Here are 12 crystals of space group Pmn2_1 with their net spin moments per atom. These values come from LDA calculations run in SIESTA 5.4.2. The crystal structures were relaxed beforehand with PBEsol, not with the method used for these values. The mean atomic mass is listed for reference. It is fixed by the composition, not computed.

| crystal | net moment per atom (μB) | mean atomic mass (u) |
|---|---|---|
| TiSiN | 0.076 | 30.0 |
| MnCoB2 | 0.452 | 33.9 |
| FeCoB2 | 0.258 | 34.1 |
| TiMnSi2 | 0.213 | 39.7 |
| MnCrSi2 | 0.249 | 40.8 |
| TaVO4 | 0.310 | 49.3 |
| ZrMnSi2 | 0.240 | 50.6 |
| NbMnSi2 | 0.270 | 51.0 |
| Co2SiGe | 0.000 | 54.6 |
| FeCoNiCu | 1.155 | 59.3 |
| HfMnSi2 | 0.240 | 72.4 |
| ScVSn2 | 0.327 | 83.3 |

Net spin moment per atom and mean atomic mass don't seem to be connected in any obvious way here. Splitting the table helps here: 7 crystals contain silicon, with a mean net spin moment per atom of 0.184 μB, while the others average 0.500 μB. In this set, FeCoNiCu has the largest net spin moment per atom, 1.155 μB, and Co2SiGe the smallest, 0.000 μB.